Using the unnamed code with PBE, we computed the volume per atom and density of 9 crystals of two elements. The table gives the values. The mean atomic mass needed no calculation beyond the formula.

| crystal | volume per atom (Å³) | mean atomic mass (u) | density (g/cm³) |
|---|---|---|---|
| Cd3Te2 (P-4m2) | 41.1 | 118.49 | 4.792 |
| ZrH5 (I4/mmm) | 8.6 | 16.04 | 3.111 |
| SrO (R3m) | 17.5 | 51.81 | 4.925 |
| Na3Rh (P-6m2) | 38.9 | 42.97 | 1.835 |
| W4Si (Pm-3m) | 21.6 | 152.69 | 11.717 |
| Na4Hg (Pm-3m) | 40.5 | 58.51 | 2.397 |
| Si4N (P-6m2) | 19.0 | 25.27 | 2.212 |
| Sn3Sb2 (R-3c) | 32.3 | 119.93 | 6.164 |
| In3P2 (P1) | 25.9 | 81.28 | 5.215 |

The highest density in the table was found for W4Si, at 11.717 g/cm³. The lowest density was that of Na3Rh, at 1.835 g/cm³. Crystals with a higher mean atomic mass mostly had a higher density as well, though not in every case. Comparing Na3Rh with ZrH5 gave an exception. Na3Rh had a higher mean atomic mass, 42.97 u against 16.04 u, and still a density that was lower, 1.835 g/cm³ against 3.111 g/cm³. Na3Rh came out less dense than ZrH5 despite its heavier atoms. The reason was its larger volume per atom, 38.9 Å³ compared with 8.6 Å³.

PBE usually gives volumes slightly larger than measured, and so densities slightly too low.